Each row below is one of 6 crystals that contain titanium, with its degree of spin polarisation near the Fermi level and formation energy as calculated by VASP 6.6.1 using PBE.

| crystal | structure | degree of spin polarisation (%) | formation energy (eV/atom) |
|---|---|---|---|
| Ti2W2C3N | Fmm2 | 6 | -0.33 |
| Ti2AlRuO6 | R3 | 94 | -2.43 |
| TiGe3 | Pm-3n | 14 | 0.02 |
| Ti3Co3SiGe2 | P-6 | 7 | -0.66 |
| Ti2Ta2Co5Ni | P4/mmm | 8 | -0.22 |
| TiZnSn | P6_3/mmc | 33 | -0.10 |

We see no clear connection between degree of spin polarisation near the Fermi level and formation energy across these crystals. Among the crystals in the table, TiGe3 has the highest formation energy at 0.02 eV/atom, and Ti2AlRuO6 has the lowest at -2.43 eV/atom.